# A table of crystals that contain selenium and their elastic constant C12 and mean nearest-neighbour distance

This table collects 16 crystals that contain selenium together with their elastic constant C12 and mean nearest-neighbour distance. The values come from calculations with SevenNet-0, run in SevenNet 0.13.0. You do not need a calculation for the mean atomic mass: it comes straight from the formula.

```
crystal,structure,C12 (GPa),mean nearest-neighbour distance (Å),mean atomic mass (u)
TiSn3Se8,R-3m,18.11,2.6527,86.3
Na2SeO,P31m,20.35,2.1608,35.2
BaSe,rock salt,21.20,3.3271,108.2
LiGaSe2,R3m,30.17,2.4051,58.7
Zn3Se2S,I-4m2,33.42,2.4303,64.4
Zn5Te4Se,R3m,33.57,2.6179,91.6
ZnCd2HgSe4,P3m1,38.58,2.6190,100.8
Hg4Se3S,P-43m,39.29,2.6546,133.9
MgZnSe2,P4/mmm,39.41,2.7254,61.9
Be3HgSe2S2,P3m1,39.83,2.1988,56.2
Hg6SeS5,P3m1,41.32,2.6087,120.2
Zn2Hg2SeS3,P3m1,43.60,2.4502,88.4
TaCdSe2,P-6m2,47.81,2.6911,112.8
Zn6TeSeS4,P3m1,50.17,2.3971,60.6
GaInSe3,R3c,77.95,2.4707,84.3
ZrSeO,P4/nmm,149.56,2.4481,62.1
```

In this table, the elastic constant C12 and the mean nearest-neighbour distance are not related in any clear way.